## Table of Drude plasma energy, electron mean free path at 300 K and electron–phonon coupling constant for crystals of space group Fm-3m

In the following table you will find 10 crystals of space group Fm-3m together with their Drude plasma energy, electron mean free path at 300 K and electron–phonon coupling constant. All of these numbers were calculated with PBEsol in the unnamed plane-wave code.

```
crystal  Drude plasma energy (eV)  electron mean free path at 300 K (nm)  electron–phonon coupling λ
Nb3Mo                       8.758                                      6                         0.7
Nb3W                        8.734                                      6                         0.7
Ta3W                        8.559                                      6                         0.6
V3W                         8.030                                      4                         0.7
NbMo3                       7.734                                     14                         0.3
TiMo3                       7.529                                     10                         0.3
TaMo3                       7.385                                     14                         0.3
CaMg3                       5.014                                     11                         0.3
SrMg3                       4.400                                      7                         0.4
TiZn3                       3.754                                      8                         0.3
```

- I find the highest Drude plasma energy for Nb3Mo, 8.758 eV, and the lowest for TiZn3, 3.754 eV.
- A larger electron–phonon coupling constant usually goes with a higher Drude plasma energy here.
- SrMg3 and NbMo3 go against this: with 0.4 against 0.3, SrMg3 has the larger electron–phonon coupling constant, while its Drude plasma energy (4.400 eV) is lower than that of NbMo3 (7.734 eV).
- The mean Drude plasma energy is 8.441 eV for the 3 crystals that contain tungsten and 6.368 eV for all other crystals here.
- The series V3W 8.030 eV, Nb3W 8.734 eV, Ta3W 8.559 eV differs in a single element, taken from successive rows of one group, yet the Drude plasma energy does not move steadily one way.